The table below lists the lattice parameter a, density, band gap and formation energy of 6 crystals of space group Pmmn, all calculated with r2SCAN+D3(BJ) in the unnamed plane-wave code.

| crystal | a (Å) | density (g/cm³) | band gap (eV) | formation energy (eV/atom) |
|---|---|---|---|---|
| TiClO | 3.25 | 3.4 | 0.000 | −2.604 |
| V2O5 | 3.53 | 3.5 | 2.111 | −2.451 |
| Nb2O5 | 3.82 | 4.5 | 2.724 | −2.874 |
| LaTe2 | 4.54 | 6.9 | 0.000 | −1.646 |
| CuTe | 3.24 | 7.1 | 0.000 | −0.045 |
| ZrHfO4 | 3.58 | 8.3 | 4.788 | −3.777 |

In most cases, a crystal with a higher formation energy has a smaller band gap. Against this trend, V2O5 has a higher formation energy than TiClO (−2.451 eV/atom and −2.604 eV/atom), but a band gap that is larger, 2.111 eV as opposed to 0.000 eV. At one end of the range lies CuTe, with a formation energy of −0.045 eV/atom. At the other lies ZrHfO4, with −3.777 eV/atom.